Crystals that contain lead: calculated elastic constant C11, minimum optical phonon frequency and minimum direct gap

The following table gives elastic constant C11, minimum optical phonon frequency and minimum direct gap for 6 crystals that contain lead. The values were obtained with PBEsol, as implemented in CP2K 2026.2.

| crystal | C11 (GPa) | min. optical phonon at Γ (cm⁻¹) | minimum direct gap (eV) |
|---|---|---|---|
| Pb2SbBr (P3m1) | 38.36 | 50 | 0.7 |
| Pb2SbI (P3m1) | 35.82 | 50 | 0.6 |
| Pb2SbCl (P3m1) | 41.20 | 49 | 0.7 |
| KPb2Br5 (I4/mcm) | 39.66 | 32 | 2.9 |
| Pb4TeSeS2 (P3m1) | 46.59 | 25 | 0.7 |
| CdPbTe2 (P3m1) | 40.43 | 11 | 1.2 |

The minimum optical phonon frequency and the elastic constant C11 tend to run in opposite directions: a higher minimum optical phonon frequency usually comes with a lower elastic constant C11. Pb2SbCl and KPb2Br5 run against this tendency. The minimum optical phonon frequency is 49 cm⁻¹ for Pb2SbCl and 32 cm⁻¹ for KPb2Br5, but the elastic constant C11 of Pb2SbCl, 41.20 GPa, is higher than that of KPb2Br5, 39.66 GPa. Crystals that contain antimony, 3 in this table, reach a mean minimum optical phonon frequency of 50 cm⁻¹. The remaining crystals have a mean of 23 cm⁻¹.